I ran r2SCAN calculations in VASP for 10 crystals that contain germanium, and the table gives the minimum direct gap and effective electron mass that came out of them. Before these calculations, I relaxed the crystal structures with PBEsol.

```
crystal                minimum direct gap (eV)  electron mass (mₑ)
HfPtGe (half-Heusler)                    1.657                1.00
Si2Ge3SnN8 (Pm)                          2.699                0.31
Ge2SiN4 (Cc)                             3.134                0.30
MgGeN2 (R-3m)                            3.446                0.40
MgAl2GeN4 (I-4)                          3.636                0.28
ZrHfGe2O8 (C222)                         3.717                0.55
Mg2GeO4 (spinel)                         4.046                0.34
Mg2SiGeO6 (Cc)                           4.209                0.44
HfGeO4 (F-43m)                           5.122                0.72
Y2SiGeO7 (C2/m)                          5.138                0.49
```

I find the largest effective electron mass for HfPtGe, 1.00 mₑ, and the smallest for MgAl2GeN4, 0.28 mₑ. There is no clear tendency linking the minimum direct gaps and the effective electron masses of these crystals. The 3 crystals that contain hafnium have a mean effective electron mass of 0.76 mₑ, the others one of 0.37 mₑ. Whether all of these crystals can be made is not something these calculations reveal, and some exist only on paper.